Calculated volume per atom and density of crystals of the CsCl type

Calculated values of the volume per atom and density for 13 crystals of the CsCl type are summarized below. The calculations used LDA as implemented in ABINIT 10.8.3.

```
crystal  volume per atom (Å³)  density (g/cm³)
BeCu                     9.11              6.6
ZnCu                    11.79              9.1
RuSi                    12.12              8.8
ScCu                    15.84              5.7
TaW                     16.08             18.8
ScPd                    16.81              7.5
MgAg                    16.95              6.5
YIr                     18.93             12.3
YCu                     19.31              6.6
MgTl                    22.70              8.4
YTl                     25.21              9.7
SrHg                    28.57              8.4
BaHg                    32.78              8.6
```

The values of the density span a range between ScCu, at 5.7 g/cm³, and TaW, at 18.8 g/cm³. The density does not follow the volume per atom in any evident way here. The density is the mean atomic mass divided by the volume per atom. With the mass in u and the volume in Å³, multiplying this ratio by 1.6605 gives the density in g/cm³. ScCu and TaW have nearly the same volume per atom, 15.84 Å³ and 16.08 Å³, but clearly different densities, 5.7 g/cm³ and 18.8 g/cm³. Volumes obtained with LDA are usually slightly smaller than measured, which makes the densities slightly too high.